A worked example: density and lattice parameter a in crystals of space group P-62m that contain arsenic

We calculated the density and lattice parameter a of 10 crystals of space group P-62m that contain arsenic with PET-OMat-S, running the calculations in UPET. The table gathers the results. Unlike the other values, the mean atomic mass is simply worked out from the formula of each crystal.

\begin{tabular}{lrrr}
\hline
crystal & mean atomic mass (u) & density (g/cm³) & a (Å) \\
\hline
CaAs & 57.50 & 3.55 & 7.8893 \\
FePtAs & 108.62 & 12.11 & 7.3529 \\
Co2NiAuAs2 & 87.23 & 10.33 & 6.7305 \\
TiFeAs & 59.54 & 7.09 & 6.4605 \\
CoRhAs & 78.92 & 9.39 & 6.3565 \\
MnFeAs & 61.90 & 7.84 & 6.3291 \\
Mn3Cu3AsP2 & 54.70 & 6.86 & 6.1995 \\
MnCrNi2As2 & 62.36 & 7.77 & 6.1329 \\
Mo6As5P & 81.77 & 8.49 & 5.7668 \\
Ta6AsP5 & 109.62 & 11.28 & 5.7484 \\
\hline
\end{tabular}

The mean atomic mass and the lattice parameter a do not follow each other in any clear way across these crystals.